**Calculated basal-plane phonon-limited resistivity at 300 K and formation energy of crystals of two elements**

Each of the 7 crystals of two elements in the table was calculated with PBEsol in the unnamed code, and the rows give the resulting basal-plane phonon-limited resistivity at 300 K and formation energy.

| crystal | structure | basal-plane phonon-limited resistivity at 300 K (μΩ cm) | formation energy (eV/atom) |
|---|---|---|---|
| InAu3 | I4/mmm | 9.3 | −0.1316 |
| ZrS | P4/nmm | 30.2 | −1.6262 |
| YCu5 | P6/mmm | 14.3 | −0.1928 |
| Al3Ru2 | I4/mmm | 6.7 | −0.6773 |
| VSb2 | I4/mcm | 65.4 | −0.1279 |
| ZrNi3 | P6_3/mmc | 25.1 | −0.4933 |
| TaW7 | P-4m2 | 18.5 | 0.0608 |

Of all crystals in the table, TaW7 has the highest formation energy, at 0.0608 eV/atom, and ZrS the lowest, at −1.6262 eV/atom. In these data the formation energy does not follow the basal-plane phonon-limited resistivity at 300 K in any evident way.